### Films with (0001) faces: surface energy, work function and net spin moment per atom

I calculated the surface energy, work function and net spin moment per atom of 6 films with (0001) faces with r2SCAN, running the unnamed code, and set out the values in the table below.

\begin{tabular}{lrrrrr}
\hline
crystal & crystal structure & film & surface energy (J/m²) & work function (eV) & net moment per atom (μB) \\
\hline
Sr3MnN3(0001) & P6\_3/m & 5.2 Å & 0.7 & 2.564 & 0.14 \\
MgCuO3(0001) & R-3 & 18.2 Å & 0.8 & 7.725 & 0.20 \\
InNi3(0001) & P6\_3/mmc & 10.4 Å & 1.6 & 4.709 & 0.31 \\
Ni(0001) & R-3m & 12.0 Å & 2.0 & 4.872 & 0.76 \\
ZrFe6Ge4(0001) & R-3m & 6.6 Å & 1.5 & 5.111 & 1.55 \\
Co(0001) & hcp & 9.9 Å & 2.3 & 4.986 & 1.82 \\
\hline
\end{tabular}

No crystal in the table exceeds Co(0001) in net spin moment per atom (1.82 μB), and none falls below Sr3MnN3(0001) (0.14 μB). By and large, net spin moment per atom and surface energy move in the same direction in this table. A counterexample: ZrFe6Ge4(0001) (net spin moment per atom 1.55 μB, surface energy 1.5 J/m²) and InNi3(0001) (net spin moment per atom 0.31 μB, surface energy 1.6 J/m²). The net spin moment per atom of ZrFe6Ge4(0001) is larger, yet its surface energy is lower.